This table lists the band gaps of 10 crystals that contain boron, calculated with LDA in Quantum ESPRESSO 7.5. The geometries used here were obtained from an earlier relaxation with PBEsol. Mean atomic masses are derived from the formulas and do not depend on the calculations.

```
crystal	structure	mean atomic mass (u)	band gap (eV)
ScBAs2	Amm2	51.4	0.00
Sc3TlB	Pm-3m	70.0	0.00
B3AsPN	Cm	25.4	0.00
In5BN6	P3m1	55.7	0.00
FePdB2	Imma	46.0	0.00
AlIn2BN4	Pm	40.4	0.62
LiBC	P6_3/mmc	9.9	0.79
Na4BN2Cl	P4/mmm	20.8	1.10
B3P2N	Cmc2_1	18.1	1.68
ScBO3	R-3c	20.8	4.18
```

The band gap and the mean atomic mass broadly move in opposite directions: where the band gap is larger, the mean atomic mass is usually lower. The tendency does not hold for ScBO3 and LiBC. Although the band gap of ScBO3 is larger (4.18 eV compared with 0.79 eV), its mean atomic mass, 20.8 u, is higher than that of LiBC, 9.9 u.